The formation energy and degree of spin polarisation near the Fermi level reported here for 6 crystals that contain lead are calculated values. They were obtained with VASP, using PBEsol.

```
crystal           formation energy (eV/atom)  degree of spin polarisation (%)
CrPb2 (P6_422)                        0.5904                             3.47
Fe2PtPb (F-43m)                       0.2859                            30.34
Cu2SiPbO6 (R3)                       -1.2039                            97.13
NdAuPb (P-3m1)                       -0.5453                            64.82
CoNi3GePb (P3m1)                      0.0283                             3.10
CdFePb2O4 (Pmmm)                     -0.9186                            66.24
```

The formation energy ranges from -1.2039 eV/atom for Cu2SiPbO6 to 0.5904 eV/atom for CrPb2. The formation energies and degrees of spin polarisation near the Fermi level in the table are broadly anticorrelated: crystals with a higher formation energy mostly show a lower degree of spin polarisation near the Fermi level. One deviation from the trend is found when CrPb2 is compared with CoNi3GePb: with a higher formation energy (0.5904 eV/atom against 0.0283 eV/atom), CrPb2 nevertheless has a degree of spin polarisation near the Fermi level that is higher (3.47 % against 3.10 %).